**Calculated volume per atom and maximum zone-centre phonon frequency without LO shift of crystals of space group Cm**

We collect here the volume per atom and maximum zone-centre phonon frequency without LO shift of 11 crystals of space group Cm. Each value was computed with PET-MAD-S 1.6 using UPET.

```
crystal	volume per atom (Å³)	max. phonon at Γ, no LO shift (cm⁻¹)
ZnGe2SnN4	13.4	839.3
AlGa2SbN2	15.3	738.6
VWN	11.2	680.1
GaInAsN	19.0	573.9
TaNbAsN	14.0	511.5
SrHfP6	19.4	456.4
Al2GaIn2As5	24.9	352.6
Al3GaSb3As	27.7	344.0
Al3Ga2InSb6	30.2	317.6
Zn5Cd5Se8S2	24.9	304.7
Ga2In4Sb3As3	29.6	226.8
```

In most cases, a higher maximum zone-centre phonon frequency without LO shift goes with a smaller volume per atom. Al3GaSb3As runs against this tendency when compared with Zn5Cd5Se8S2. Its maximum zone-centre phonon frequency without LO shift is higher, with 344.0 cm⁻¹ as opposed to 304.7 cm⁻¹. Its volume per atom, however, is larger, with 27.7 Å³ as opposed to 24.9 Å³. Crystals that contain nitrogen number 5 in this table. Their mean maximum zone-centre phonon frequency without LO shift is 668.7 cm⁻¹, compared with 333.7 cm⁻¹ for the others. At 839.3 cm⁻¹, the maximum zone-centre phonon frequency without LO shift of ZnGe2SnN4 is the highest in the set. At 226.8 cm⁻¹, that of Ga2In4Sb3As3 is the lowest.